# Computed change in volume per atom, maximum gap near the Fermi level and distance to the site's neighbours of point defects in crystals that contain cadmium

We computed change in volume per atom, maximum gap near the Fermi level and distance to the site's neighbours with HISS in the unnamed plane-wave code for 13 point defects in crystals that contain cadmium, and the table gives the results.

\begin{tabular}{lrrrrr}
\hline
crystal & crystal structure & defect & change in volume (\%) & max. gap near the Fermi level (eV) & mean distance to neighbours (Å) \\
\hline
In2CdO4 & spinel & 25\% Ga & -4.6 & 3.652 & 2.027 \\
CdSiSnO5 & C2/c & Al-doped, cell of 32 atoms & 1.2 & 3.019 & 1.742 \\
Zn3Cd2Se4S & R3m & Mg-doped, cell of 40 atoms & -0.5 & 2.344 & 2.481 \\
CdSiP2 & I-42d & 10\% Zn & -1.0 & 2.284 & 2.424 \\
CdSe & wurtzite & Zn-doped, cell of 36 atoms & -1.2 & 1.997 & 2.485 \\
In4CdP4S & R3m & Al-doped, cell of 40 atoms & -1.1 & 1.856 & 2.403 \\
Cd5HgSe5S & R3 & Mg-doped, cell of 24 atoms & -0.7 & 1.848 & 2.559 \\
CdTe & wurtzite & Hg-doped, cell of 36 atoms & 0.0 & 1.824 & 2.826 \\
CdS & rock salt & Ca-doped, cell of 32 atoms & 0.9 & 1.655 & 2.791 \\
CdAg2SnSe2S2 & Fmm2 & O-doped, cell of 32 atoms & -2.5 & 1.268 & 2.267 \\
CdAg2GeTe4 & I-42m & Sn-doped, cell of 32 atoms & 1.3 & 0.922 & 2.745 \\
CdSnAs2 & I-42d & In-doped, cell of 32 atoms & 0.0 & 0.645 & 2.614 \\
CdHg2Se2S & Cmc2\_1 & As-doped, cell of 36 atoms & 0.8 & 0.565 & 2.643 \\
\hline
\end{tabular}

For most of these crystals, a larger distance to the site's neighbours goes along with a smaller maximum gap near the Fermi level. Look at Zn-doped CdSe and O-doped CdAg2SnSe2S2 to see that the rule is not strict: Zn-doped CdSe has a larger distance to the site's neighbours (2.485 Å against 2.267 Å), but a larger maximum gap near the Fermi level (1.997 eV against 1.268 eV). For the maximum gap near the Fermi level, the extremes are In2CdO4 with 25% Ga (3.652 eV) and As-doped CdHg2Se2S (0.565 eV).